We calculated the minimum direct gap, density and mean nearest-neighbour distance for 10 crystals that contain sulfur with MS0 in VASP 6.6.1. The results are given in the table.

```
crystal            minimum direct gap (eV)  density (g/cm³)  mean nearest-neighbour distance (Å)
GeSnSeS (R3m)                        0.373              5.3                               2.7039
Mg2Zn2TeS3 (P3m1)                    0.774              3.6                               2.4373
Cd4Se3S (P-43m)                      1.091              5.3                               2.6034
Na2ZnSnSe3S (Cm)                     1.141              4.1                               2.5633
Na2MgSnSe3S (Cm)                     1.743              3.3                               2.5535
Ag3PS4 (I-42m)                       1.817              4.6                               2.2464
Zn4Se3S (P-43m)                      1.944              5.0                               2.3975
SnS2 (I-42d)                         2.477              3.4                               2.4128
MgZn2S3 (R3m)                        3.023              3.4                               2.3595
Li3PS4 (I-42m)                       3.750              1.9                               2.1891
```

Crystals with a larger minimum direct gap mostly had a smaller mean nearest-neighbour distance, though the tendency was not strict. One exception was Na2ZnSnSe3S. Its minimum direct gap of 1.141 eV was larger than the 0.774 eV of Mg2Zn2TeS3, but its mean nearest-neighbour distance of 2.5633 Å was larger than the 2.4373 Å of Mg2Zn2TeS3. We also recorded an exception for SnS2 against Ag3PS4. With minimum direct gap values of 2.477 eV and 1.817 eV, SnS2 was the one with the larger minimum direct gap, but its mean nearest-neighbour distance (2.4128 Å) was larger than that of Ag3PS4 (2.2464 Å).